Calculated volumes per atom of crystals with the antifluorite structure

The table lists the volumes per atom of 10 crystals with the antifluorite structure, calculated with PBE in VASP 6.6.1. Unlike the other columns, the mean atomic mass is determined by the formula alone.

```
crystal  volume per atom (Å³)  mean atomic mass (u)
Be2C                      6.8                  10.0
Be2Si                    12.3                  15.4
Be2Ge                    12.9                  30.2
Ru2C                     11.7                  71.4
Be2Au                    13.7                  71.7
Rh2O                     13.0                  73.9
Y2As                     26.4                  84.2
Fe2Ir                    14.3                 101.3
Hf2B                     16.8                 122.6
Au2W                     20.3                 192.6
```

The largest volume per atom in the table belongs to Y2As (26.4 Å³). The smallest belongs to Be2C (6.8 Å³). As a rule, though not without exception, the crystals with a larger volume per atom also show a higher mean atomic mass. Y2As and Hf2B run against this tendency. The volume per atom of Y2As is larger (26.4 Å³ against 16.8 Å³), yet its mean atomic mass is lower (84.2 u against 122.6 u). Averaged over the 4 crystals that contain beryllium, the volume per atom is 11.4 Å³. For the remaining crystals the mean is 17.1 Å³.